The distance to the site's neighbours, substitution energy and change in volume per atom of 10 point defects in crystals that contain germanium were computed with PET-MAD-S 1.6. UPET was used for all runs, and the table shows the results.

| crystal | crystal structure | defect | mean distance to neighbours (Å) | substitution energy (eV) | change in volume (%) |
|---|---|---|---|---|---|
| Si2GeC | Pmm2 | In-doped, cell of 32 atoms | 2.262 | 1.2 | 2.3 |
| PdPtSiGe | P2_1/m | Bi-doped, cell of 32 atoms | 2.861 | 1.1 | 2.7 |
| Si2Ge3 | R3m | Sb-doped, cell of 30 atoms | 2.582 | 0.8 | 1.8 |
| Si5Ge3 | R3m | Sb-doped, cell of 32 atoms | 2.563 | 0.8 | 1.5 |
| Si3Ge2 | C2/m | Al-doped, cell of 30 atoms | 2.435 | 0.3 | 0.9 |
| SiGe | P1 | As-doped, cell of 48 atoms | 2.446 | 0.2 | 0.0 |
| Al6Ge5 | R-3c | Zn-doped, cell of 44 atoms | 2.595 | 0.2 | -0.3 |
| LaRhGe3 | I4mm | Ga-doped, cell of 25 atoms | 2.603 | -0.2 | 0.0 |
| SiGe3Sn2 | P3m1 | Al-doped, cell of 36 atoms | 2.505 | -0.4 | -1.5 |
| Nb3Ge | Pm-3n | As-doped, cell of 32 atoms | 2.876 | -0.5 | -0.2 |

The highest substitution energy belongs to In-doped Si2GeC, at 1.2 eV. The lowest belongs to As-doped Nb3Ge, at -0.5 eV. In general, a higher substitution energy goes with a larger change in volume per atom. Zn-doped Al6Ge5 and Ga-doped LaRhGe3 break the tendency. With 0.2 eV, Zn-doped Al6Ge5 has a higher substitution energy than Ga-doped LaRhGe3, which has -0.2 eV. Yet the change in volume per atom of Zn-doped Al6Ge5, -0.3 %, is smaller than that of Ga-doped LaRhGe3, 0.0 %. The mean substitution energy is 0.6 eV for the 7 crystals that contain silicon, and -0.2 eV for the others. The defect energies are for neutral defects. Atoms are exchanged with the pure elements.